We calculated the outward shift of the neighbours and maximum gap near the Fermi level of 9 gallium vacancies. The method was PBE+D3(BJ). The program was GPAW 26.7.0. The results are collected in the table below.

```
crystal     crystal structure                                                                                 defect  mean outward shift of neighbours (Å)  max. gap near the Fermi level (eV)
Ga4TeSe3                 P3m1                                             Ga vacancy (site 1 of 4), cell of 31 atoms                                 -0.51                               0.542
Ga4SeS3                  P3m1                                             Ga vacancy (site 1 of 4), cell of 31 atoms                                 -0.63                               0.760
GaInSeS                 P-6m2                                                           Ga vacancy, cell of 31 atoms                                  0.04                               0.475
GaSe                    P-6m2  Ga vacancy (site 2 of 2), −0.75% biaxial strain in the (0001) plane, cell of 31 atoms                                 -0.47                               0.566
GaInTe2                 P-6m2                                                           Ga vacancy, cell of 31 atoms                                 -0.52                               0.263
Ga2In2Se3S               P3m1                                             Ga vacancy (site 2 of 2), cell of 31 atoms                                 -0.57                               0.397
Ga6TeSe5                   Cm                                             Ga vacancy (site 6 of 6), cell of 35 atoms                                 -0.34                               0.875
Ga3InS4                  P3m1                                             Ga vacancy (site 1 of 3), cell of 31 atoms                                 -0.58                               0.753
Ga2SeS                  P-6m2                                   Ga vacancy (next to 1 Ga and 3 Se), cell of 31 atoms                                 -0.55                               0.779
```

The maximum gap near the Fermi level and the outward shift of the neighbours do not follow each other in any clear way. Knowing one does not tell you the other in this table. The table contains 4 crystals that contain indium. For these, the mean maximum gap near the Fermi level comes to 0.472 eV. For all others it comes to 0.704 eV.